## Mean nearest-neighbour distances across crystals that contain silver

The numbers below are calculated, not measured. They give mean nearest-neighbour distances for 11 crystals that contain silver, from PBE+D3(BJ) runs in Quantum ESPRESSO. The mean atomic mass follows from the formula alone. The calculations don't give it.

```
crystal       structure  mean atomic mass (u)  mean nearest-neighbour distance (Å)
AgNO2              Imm2                 38.47                               1.4985
AgS2N              Imm2                 46.50                               1.7830
CdAg2GeO4         P-3m1                 58.10                               2.1994
AgAsNF              R3m                 53.95                               2.2288
AgBiO2             P4mm                 87.21                               2.2893
AlGaAg2Se2O2         Pm                 62.80                               2.3197
Ag4I2BrCl          I4mm                100.08                               2.7407
AgI              P4/nmm                117.39                               2.8867
NaAgHgTe2         P-4m2                117.33                               2.8897
KAgBr2            P-3m1                 76.69                               2.9895
InAgI4            P-3m1                121.71                               3.0132
```

For mean nearest-neighbour distance, InAgI4 is at the top with 3.0132 Å. AgNO2 is at the bottom with 1.4985 Å. There is a rough trend. A higher mean atomic mass mostly comes with a larger mean nearest-neighbour distance. It doesn't hold for every pair. Ag4I2BrCl has a mean atomic mass of 100.08 u and KAgBr2 one of 76.69 u. Still, the mean nearest-neighbour distance of Ag4I2BrCl (2.7407 Å) is smaller than that of KAgBr2 (2.9895 Å).